Lattice parameter c, lattice parameter b, shear modulus and longitudinal speed of sound in crystals of space group Fddd

This table reports calculated lattice parameter c, lattice parameter b, shear modulus and longitudinal speed of sound for 6 crystals of space group Fddd. The calculations used PBEsol in VASP.

```
crystal	c (Å)	b (Å)	shear modulus (GPa)	longitudinal speed of sound (km/s)
RuB2	7.988	6.6395	195.6	8.6
TiSi2	8.498	8.1820	120.4	8.7
HfSi2	8.871	8.5094	110.6	6.0
Al2Ru	8.772	7.9762	109.9	7.2
Ga2Ru	8.667	8.1397	99.0	5.7
In2Ru	9.468	8.7906	54.2	4.5
```

The shear modulus ranges from 54.2 GPa for In2Ru to 195.6 GPa for RuB2. A higher shear modulus generally goes with a higher longitudinal speed of sound in this set. Comparing RuB2 with TiSi2 gives a counterexample. The shear modulus of RuB2 (195.6 GPa) exceeds that of TiSi2 (120.4 GPa), while the longitudinal speed of sound of RuB2 (8.6 km/s) is lower than that of TiSi2 (8.7 km/s). Along Al2Ru 109.9 GPa, Ga2Ru 99.0 GPa, In2Ru 54.2 GPa, where one element descends its group in the periodic table, every step lowers the shear modulus.